For 18 crystals of space group Amm2, the density and mean nearest-neighbour distance were obtained from r2SCAN+D3(BJ) calculations carried out with the unnamed plane-wave code, and the results are collected in the following table.

```
crystal      density (g/cm³)  mean nearest-neighbour distance (Å)
B3PN2                    2.2                               1.5606
B2PN                     2.2                               1.5775
B2AsN                    3.4                               1.6074
B2SbN                    3.9                               1.7222
MoSnO5                   5.1                               1.8825
Al3PN2                   2.1                               1.9278
Al2PN                    2.5                               1.9619
Ga3PN2                   5.3                               2.0033
KNbO3                    4.6                               2.0718
Zn3CdS2O2                4.9                               2.0774
Hf2TiMoN2               10.8                               2.0879
Hf2TiTaN2               12.2                               2.1237
Al2In2As3N               5.1                               2.2572
Zn3CdS4                  4.2                               2.3353
HfVSi4                   6.6                               2.4891
Al2In2BiAs3              5.5                               2.5494
RhRu11                  12.6                               2.6240
Sr4Bi2PN                 5.6                               2.8664
```

At the upper end of the range of mean nearest-neighbour distances stands Sr4Bi2PN with 2.8664 Å, and at the lower end B3PN2 with 1.5606 Å. A larger mean nearest-neighbour distance is usually accompanied by a higher density in this table. Not every crystal fits. Zn3CdS4 has a larger mean nearest-neighbour distance than Ga3PN2 (2.3353 Å against 2.0033 Å), but a lower density (4.2 g/cm³ against 5.3 g/cm³). A further counterexample is provided by Al2In2BiAs3 and Hf2TiTaN2. Although the mean nearest-neighbour distance of Al2In2BiAs3 is larger (2.5494 Å against 2.1237 Å), its density is lower, at 5.5 g/cm³ as opposed to 12.2 g/cm³ for Hf2TiTaN2. Zn3CdS2O2 and Hf2TiMoN2 have nearly the same mean nearest-neighbour distance, 2.0774 Å and 2.0879 Å, yet their densities differ clearly, at 4.9 g/cm³ and 10.8 g/cm³.